Here you find 12 iodine-doped crystals with their substitution energy and distance to the site's neighbours, each calculated with PET-MAD-S 1.6 in UPET 0.3.1.

```
crystal,crystal structure,defect,substitution energy (eV),mean distance to neighbours (Å)
GeSb2Te3Se,–,"I-doped, sheet, cell of 28 atoms",-0.5,3.078
ZnHg3Te4,P-43m,"I-doped, cell of 32 atoms",-0.3,3.113
CdHgTeS,R3m,"I-doped, cell of 28 atoms",-0.3,3.184
TiPtTeSe3,–,"I-doped, sheet, cell of 36 atoms",-0.1,2.915
TiS2,–,"I-doped, sheet, cell of 36 atoms",0.0,2.944
Zn4Hg2Te3Se3,P3m1,"I-doped, cell of 36 atoms",0.1,2.994
Cu3SbSe4,I-42m,"I-doped, cell of 32 atoms",0.3,2.798
Cu3AsSe4,I-42m,"I-doped, cell of 32 atoms",0.3,2.735
Zn5Te3Se2,I-4m2,"I-doped, cell of 30 atoms",0.5,2.811
ZnCdSeS,P3m1,"I-doped, cell of 36 atoms",0.7,2.916
Ga2Se3,Cc,"I-doped, cell of 50 atoms",0.7,2.800
Cu3PSe4,Pmn2_1,"I-doped, cell of 32 atoms",0.7,2.706
```

As the substitution energy rises, the distance to the site's neighbours tends to fall. The tendency breaks for I-doped ZnCdSeS and I-doped Cu3SbSe4. With 0.7 eV against 0.3 eV, the substitution energy of I-doped ZnCdSeS is higher, yet its distance to the site's neighbours (2.916 Å) is larger than that of I-doped Cu3SbSe4 (2.798 Å). I-doped Zn4Hg2Te3Se3 and I-doped TiPtTeSe3 also break the trend: I-doped Zn4Hg2Te3Se3 has the higher substitution energy (0.1 eV against -0.1 eV), yet its distance to the site's neighbours is larger (2.994 Å against 2.915 Å). The distance to the site's neighbours ranges from 2.706 Å for I-doped Cu3PSe4 up to 3.184 Å for I-doped CdHgTeS. Split the table into the 3 crystals that contain mercury and the rest. The mean distance to the site's neighbours is 3.097 Å in the first group and 2.856 Å in the second.